**Calculated degree of spin polarisation near the Fermi level and net spin moment per atom of crystals that contain ruthenium**

We look at the degree of spin polarisation near the Fermi level and net spin moment per atom of 12 crystals that contain ruthenium. The numbers are calculated, not measured. The method is LAK, and the program is VASP 6.6.1. The geometries come from an earlier relaxation with PBEsol. The column for mean atomic mass comes from the chemical formula alone.

```json
[
  {"crystal": "La2AlRuO6 (Fm-3m)", "mean atomic mass (u)": 50, "degree of spin polarisation (%)": 99.67, "net moment per atom (μB)": 0.100},
  {"crystal": "Sr2NbRuO6 (P4/mmm)", "mean atomic mass (u)": 47, "degree of spin polarisation (%)": 98.64, "net moment per atom (μB)": 0.100},
  {"crystal": "Ba2TaRuO6 (P4/mmm)", "mean atomic mass (u)": 65, "degree of spin polarisation (%)": 85.78, "net moment per atom (μB)": 0.105},
  {"crystal": "NbRu2N3 (I4/mmm)", "mean atomic mass (u)": 56, "degree of spin polarisation (%)": 56.70, "net moment per atom (μB)": 0.151},
  {"crystal": "Sr2TiRuO6 (I4/m)", "mean atomic mass (u)": 42, "degree of spin polarisation (%)": 100.00, "net moment per atom (μB)": 0.200},
  {"crystal": "RuWO5 (I4mm)", "mean atomic mass (u)": 52, "degree of spin polarisation (%)": 35.00, "net moment per atom (μB)": 0.254},
  {"crystal": "Co2Ru2Si3Ge (Pm)", "mean atomic mass (u)": 60, "degree of spin polarisation (%)": 56.27, "net moment per atom (μB)": 0.254},
  {"crystal": "Ru6GeSn (R-3m)", "mean atomic mass (u)": 100, "degree of spin polarisation (%)": 14.64, "net moment per atom (μB)": 0.482},
  {"crystal": "AgRu (Cmmm)", "mean atomic mass (u)": 104, "degree of spin polarisation (%)": 21.84, "net moment per atom (μB)": 0.751},
  {"crystal": "IrRu (Cmmm)", "mean atomic mass (u)": 147, "degree of spin polarisation (%)": 7.77, "net moment per atom (μB)": 0.758},
  {"crystal": "CoNiPtRu (Pmmm)", "mean atomic mass (u)": 103, "degree of spin polarisation (%)": 13.52, "net moment per atom (μB)": 1.348},
  {"crystal": "Co3Ru (R-3m)", "mean atomic mass (u)": 69, "degree of spin polarisation (%)": 26.48, "net moment per atom (μB)": 1.655}
]
```

Look at the degree of spin polarisation near the Fermi level and the net spin moment per atom side by side. Where the degree of spin polarisation near the Fermi level is higher, the net spin moment per atom is mostly smaller. Sr2TiRuO6 and Sr2NbRuO6 do not fit the tendency. Sr2TiRuO6 has a higher degree of spin polarisation near the Fermi level (100.00 %, against 98.64 % for Sr2NbRuO6). Its net spin moment per atom is larger all the same (0.200 μB, against 0.100 μB). The 3 crystals that contain cobalt have a mean net spin moment per atom of 1.086 μB. The others have a mean of 0.322 μB.